### Comparison of point defects in crystals that contain niobium by defect formation energy and density of states near the Fermi level

Listed are 15 point defects in crystals that contain niobium together with their defect formation energy and density of states near the Fermi level. The numbers come from calculations with LDA, run in Quantum ESPRESSO 7.5.

| crystal | crystal structure | defect | defect formation energy (eV) | DOS within 0.4 eV of the Fermi level (states/eV per atom) |
|---|---|---|---|---|
| NbSiC2 | P3m1 | Nb vacancy (site 1 of 2), cell of 31 atoms | 4.251 | 0.243 |
| TaNbCN | R3m | O interstitial, cell of 29 atoms | 0.323 | 0.304 |
| Ti4NbIr2Re | R-3m | Ti vacancy (14-fold site), cell of 31 atoms | 1.505 | 0.602 |
| Ta2NbAl9 | C2/m | Al vacancy (site 2 of 4), cell of 23 atoms | 2.779 | 0.371 |
| NbAlN2 | R-3m | N vacancy, cell of 27 atoms | 3.640 | 0.253 |
| Ti3NbC4 | R-3m | C vacancy (next to 3 Nb and 3 Ti), cell of 31 atoms | 0.828 | 0.257 |
| TaNbN2 | P-6m2 | Nb-on-Ta antisite, cell of 36 atoms | 0.093 | 0.098 |
| TaNbVC3 | P3m1 | C interstitial, cell of 25 atoms | 4.554 | 0.358 |
| TaNbWC3 | I4mm | W-on-Ta antisite, cell of 30 atoms | 1.716 | 0.383 |
| Nb5Ge3 | I4/mcm | Nb vacancy (4-fold site), cell of 31 atoms | 2.065 | 0.456 |
| TaNbC2 | P-6m2 | C vacancy (next to 2 Nb and 3 Ta), cell of 31 atoms | 1.909 | 0.393 |
| Hf3Nb2Ga3 | P6_3/mcm | Nb-on-Ga antisite, cell of 32 atoms | 1.974 | 0.574 |
| Ti3NbSi4 | Pmmm | Si vacancy (site 2 of 2), cell of 31 atoms | 2.197 | 0.640 |
| TaNb2N3 | P-6m2 | Nb-on-Ta antisite, cell of 24 atoms | 0.007 | 0.117 |
| Ta2NbC3 | P-3m1 | Ta-on-Nb antisite, cell of 24 atoms | -0.099 | 0.307 |

The highest density of states near the Fermi level in the table belongs to the Si vacancy in Ti3NbSi4, at 0.640 states/eV per atom. At the other end, the Nb-on-Ta antisite in TaNbN2 has the lowest density of states near the Fermi level, at 0.098 states/eV per atom. If you sort the entries by defect formation energy, the density of states near the Fermi level does not follow any clear pattern. A mean density of states near the Fermi level of 0.193 states/eV per atom is found for the 4 crystals that contain nitrogen, against 0.417 states/eV per atom for the remaining ones.

These are neutral defects. Any atom added or removed is taken from or given to the pure element.